Each row is one of 8 films with (110) faces, and the columns give the mean nearest-neighbour distance and surface energy. The numbers are calculated, using PET-MAD-S 1.6 as implemented in UPET.

| crystal | crystal structure | film | mean nearest-neighbour distance (Å) | surface energy (J/m²) |
|---|---|---|---|---|
| Ta(110) | bcc | 13.9 Å | 2.79 | 2.5 |
| Pt4Ru(110) | I4/mmm | 7.8 Å | 2.64 | 2.1 |
| VWGe4(110) | C2/m | 12.2 Å | 2.62 | 1.6 |
| WGe2(110) | I4/mmm | 7.0 Å | 2.61 | 1.6 |
| TiSnS4(110) | Imma | 10.2 Å | 2.39 | 0.4 |
| HfC(110) | rock salt | 19.4 Å | 2.27 | 3.8 |
| YScN2(110) | P4/mmm | 9.4 Å | 2.24 | 1.1 |
| AlN(110) | rock salt | 10.0 Å | 1.96 | 3.4 |

The surface energy is highest for HfC(110) (3.8 J/m²) and lowest for TiSnS4(110) (0.4 J/m²). Knowing the surface energy of a crystal here doesn't let you guess its mean nearest-neighbour distance. There is no clear pattern between them.